# Substitution energy and maximum gap near the Fermi level for point defects in crystals that contain selenium

I calculated the substitution energy and maximum gap near the Fermi level of 20 point defects in crystals that contain selenium with PBE, using Quantum ESPRESSO 7.5, and put the results in the table below.

| crystal | crystal structure | defect | substitution energy (eV) | max. gap near the Fermi level (eV) |
|---|---|---|---|---|
| Sc4Se3S3 | – | Cd-doped, sheet, cell of 20 atoms | 4.24 | 1.4 |
| Zn2Cd2SeS3 | P3m1 | N-doped, cell of 32 atoms | 3.44 | 0.8 |
| ZnCdSeS | P3m1 | N-doped, −1% biaxial strain in the (0001) plane, cell of 36 atoms | 3.39 | 0.9 |
| Cd2SeSO8 | Pm | Ag-doped, cell of 24 atoms | 2.96 | 1.6 |
| Li2Se | antifluorite | I-doped, cell of 48 atoms | 2.29 | 2.7 |
| Cd2SeS | P3m1 | P-doped, cell of 36 atoms | 2.17 | 0.7 |
| MgZnSe2 | P3m1 | I-doped, cell of 36 atoms | 1.96 | 1.2 |
| Ge4Se3S | – | Sb-doped, sheet, cell of 32 atoms | 1.63 | 0.9 |
| Cd5Te4Se | Cm | Sb-doped, cell of 30 atoms | 1.57 | 0.4 |
| GaCuSeS | I2_12_12_1 | Hg-doped, cell of 32 atoms | 1.55 | 0.2 |
| Pb6Te5Se | C2/m | As-doped, cell of 24 atoms | 1.25 | 0.5 |
| Mg2TeSe | P-4m2 | I-doped, cell of 32 atoms | 1.15 | 1.8 |
| Zn2CdSeS2 | Imm2 | Br-doped, cell of 30 atoms | 0.99 | 1.1 |
| Zn6SeS5 | P3m1 | Al-doped, cell of 36 atoms | 0.93 | 1.3 |
| ZnCd3Te3Se | R3m | Ga-doped, cell of 32 atoms | 0.75 | 0.2 |
| Ge2Se3S | C2 | Br-doped, +2% biaxial strain in the (100) plane, cell of 36 atoms | 0.47 | 0.9 |
| BaCu2Se2 | I4/mmm | Cl-doped, cell of 25 atoms | 0.26 | 0.7 |
| Ge2SnTe2Se | P3m1 | Cl-doped, cell of 24 atoms | 0.25 | 0.5 |
| Zr2SeO3 | Pmm2 | Hf-doped, cell of 24 atoms | -0.17 | 1.4 |
| La2SeO2 | P-3m1 | S-doped, cell of 30 atoms | -0.26 | 2.4 |

The substitution energy tells you little about the maximum gap near the Fermi level in this table. I don't see a consistent pattern. Taking only the 10 crystals that contain sulfur, the average substitution energy is 2.18 eV. The remaining crystals average 0.91 eV.

All defects here are neutral, with energies given for atoms exchanged with the pure elements.